Below you'll find band gaps of 18 crystals of three elements, as calculated with GLLB-SC in GPAW. The crystal structures had been relaxed with PBE+D3(BJ) before these calculations. Mean atomic masses are taken from the formulas rather than calculated.

| crystal | structure | band gap (eV) | mean atomic mass (u) |
|---|---|---|---|
| Ga4Se3S | P-6m2 | 1.5 | 68.48 |
| ZrBrN | Pmmn | 3.5 | 61.71 |
| CaCdBr4 | P2/m | 5.1 | 78.68 |
| Si4PbC7 | P-6 | 1.0 | 33.63 |
| Mo2TeSe3 | P3m1 | 0.9 | 92.74 |
| ZrHfBr8 | P2 | 4.7 | 90.89 |
| AlCuF4 | Cmmm | 3.6 | 27.75 |
| MoTeS | R3m | 0.6 | 85.20 |
| Si4GeC7 | P-6 | 1.0 | 22.42 |
| Pt2SnS6 | P-3m1 | 0.6 | 77.91 |
| ZrHf2S6 | R-3 | 1.7 | 71.17 |
| WSeS | R3m | 1.3 | 98.29 |
| Pd3P2S8 | P-3m1 | 2.5 | 49.05 |
| AlInSe2 | Cm | 2.0 | 74.94 |
| SbSBr | Pnma | 2.8 | 77.91 |
| Hf3TiS8 | P-3m1 | 1.1 | 69.98 |
| MgZnO2 | Pmma | 3.6 | 30.42 |
| InCuBr4 | C2/m | 2.0 | 83.00 |

For these crystals, knowing the band gap tells you little about the mean atomic mass. The 5 crystals that contain bromine have a mean band gap of 3.6 eV, the others one of 1.6 eV.